### Mean nearest-neighbour distance and minimum direct gap for a set of crystals that contain germanium

The following table gives calculated values of mean nearest-neighbour distance and minimum direct gap for 15 crystals that contain germanium. All values were obtained with vdW-DF-cx in VASP.

| crystal | structure | mean nearest-neighbour distance (Å) | minimum direct gap (eV) |
|---|---|---|---|
| SiGe | wurtzite | 2.41 | 0.40 |
| GeSiC2 | P-4m2 | 1.92 | 1.85 |
| MgGeO3 | Cmcm | 1.95 | 2.62 |
| TiGeO3 | cubic perovskite | 2.08 | 2.13 |
| HfGeO4 | Cmmm | 1.94 | 1.63 |
| TaInGe2O6 | P4/mmm | 2.12 | 1.65 |
| HfGeO3 | cubic perovskite | 2.20 | 1.87 |
| Si7Ge | Amm2 | 2.36 | 0.59 |
| TiGeSeO2 | Pmm2 | 2.10 | 0.58 |
| HfSi2GeO8 | Imm2 | 1.81 | 2.81 |
| GeSb2Te4 | R3m | 2.98 | 0.21 |
| GeSb2Se4 | R3m | 2.78 | 0.29 |
| ZrGeO3 | cubic perovskite | 2.22 | 1.82 |
| Ge2As2Te5 | P-3m1 | 2.90 | 0.34 |
| Si5Ge6Sn | Cm | 2.43 | 0.23 |

Within this set, the largest mean nearest-neighbour distance belongs to GeSb2Te4 (2.98 Å), while the smallest mean nearest-neighbour distance is found for HfSi2GeO8 (1.81 Å). The table shows a broad inverse tendency: where the mean nearest-neighbour distance is larger, the minimum direct gap is usually smaller. One departure concerns HfGeO3 and HfGeO4. With a mean nearest-neighbour distance of 2.20 Å, HfGeO3 exceeds HfGeO4 (1.94 Å), while its minimum direct gap, at 1.87 eV, is larger than that of HfGeO4, at 1.63 eV.